**Crystals of space group P3m1 that contain phosphorus: calculated transverse speed of sound, lattice parameter a and elastic constant C12**

The following table gives calculated values of transverse speed of sound, lattice parameter a and elastic constant C12 for 9 crystals of space group P3m1 that contain phosphorus. The calculations were carried out in the unnamed plane-wave code at the r2SCAN level.

| crystal | transverse speed of sound (km/s) | a (Å) | C12 (GPa) |
|---|---|---|---|
| Ga3InP4 | 3.4 | 3.92 | 50 |
| Y3Sc2InP6 | 3.5 | 3.92 | 52 |
| AlIn2AsP2 | 2.9 | 4.12 | 45 |
| Ga3As2P | 3.2 | 3.96 | 44 |
| GaIn5SbP5 | 2.5 | 4.19 | 46 |
| Al2GaAs2P | 3.5 | 3.97 | 48 |
| GaBP2 | 4.8 | 3.51 | 52 |
| Al3PN2 | 5.0 | 3.31 | 68 |
| Al2InAs2P | 3.2 | 4.07 | 46 |

A general tendency emerges from the data, in that a higher elastic constant C12 is usually found in crystals with a higher transverse speed of sound. One pair that departs from this trend is Ga3As2P and GaIn5SbP5. Although the transverse speed of sound of Ga3As2P is higher (3.2 km/s compared with 2.5 km/s), its elastic constant C12 of 44 GPa is lower than the 46 GPa found for GaIn5SbP5. The calculated elastic constant C12 reaches its largest value for Al3PN2, namely 68 GPa, and its smallest for Ga3As2P, namely 44 GPa.